The following table summarizes the longitudinal speed of sound, transverse speed of sound and volume per atom of 11 crystals of three elements, as calculated with SIESTA 5.4.2 at the PBEsol+D3(BJ) level.

\begin{tabular}{lrrrr}
\hline
crystal & structure & longitudinal speed of sound (km/s) & transverse speed of sound (km/s) & volume per atom (Å³) \\
\hline
Cd2HgSe3 & P3m1 & 3.4 & 1.34 & 27.273 \\
Cd4HgSe5 & I-4m2 & 3.5 & 1.47 & 28.091 \\
MgCd3S4 & P-43m & 4.4 & 1.86 & 23.865 \\
NaCdF3 & cubic perovskite & 4.8 & 2.11 & 16.350 \\
Na4Br3Cl & Pm-3m & 3.8 & 2.18 & 23.755 \\
In3As2P & Imm2 & 4.3 & 2.29 & 26.933 \\
GaIn3P4 & P-43m & 5.1 & 2.75 & 23.776 \\
AlInP2 & P3m1 & 5.8 & 3.13 & 22.572 \\
InAlN2 & P3m1 & 6.9 & 3.66 & 12.801 \\
Sr3MgO4 & Pm-3m & 6.5 & 3.86 & 15.175 \\
SrMg3O4 & Pm-3m & 7.9 & 4.85 & 11.720 \\
\hline
\end{tabular}

The largest volume per atom in the table is found for Cd4HgSe5 (28.091 Å³), and the smallest for SrMg3O4 (11.720 Å³). A tendency for the longitudinal speed of sound to be lower in crystals whose volume per atom is larger can be seen in the table. An exception is found for MgCd3S4 and Na4Br3Cl. The volume per atom of MgCd3S4 is larger (23.865 Å³ against 23.755 Å³), yet its longitudinal speed of sound is higher (4.4 km/s against 3.8 km/s).